The table lists band gap and effective hole mass for 14 crystals that contain sulfur. All values were obtained from PW91 calculations in SIESTA 5.4.2. All structures had previously been relaxed at the PBEsol level.

| crystal | band gap (eV) | hole mass (mₑ) |
|---|---|---|
| Li2LuBiS4 (C2/m) | 2.047 | 0.827 |
| KMnAuS2 (I-4m2) | 0.493 | 1.629 |
| Al2GaInS6 (R3) | 1.694 | 0.647 |
| Ge6Te5S (P1) | 0.480 | 0.159 |
| PtSn3SeS7 (R3m) | 0.789 | 0.918 |
| Na3AgSb4Se7S (Cm) | 0.316 | 0.541 |
| Lu2ZnS4 (spinel) | 0.496 | 0.413 |
| Ag3SbS3 (R3c) | 0.498 | 0.439 |
| ZrSO (P2_13) | 2.375 | 0.633 |
| KMnAgS2 (I-4m2) | 0.835 | 1.653 |
| BaHg2Si2S7 (Pc) | 2.148 | 1.631 |
| PdPt3Te2Se2S4 (P1) | 0.909 | 0.733 |
| MgZnCd2S4 (P3m1) | 1.729 | 0.512 |
| Mg2Zn3Se2S3 (R3m) | 2.145 | 0.438 |

Among all entries, KMnAgS2 has the largest effective hole mass at 1.653 mₑ, while Ge6Te5S has the smallest at 0.159 mₑ. Across these crystals, effective hole mass does not follow band gap in any evident way. On average, effective hole mass is 0.454 mₑ for the 3 crystals that contain zinc and 0.892 mₑ for the rest.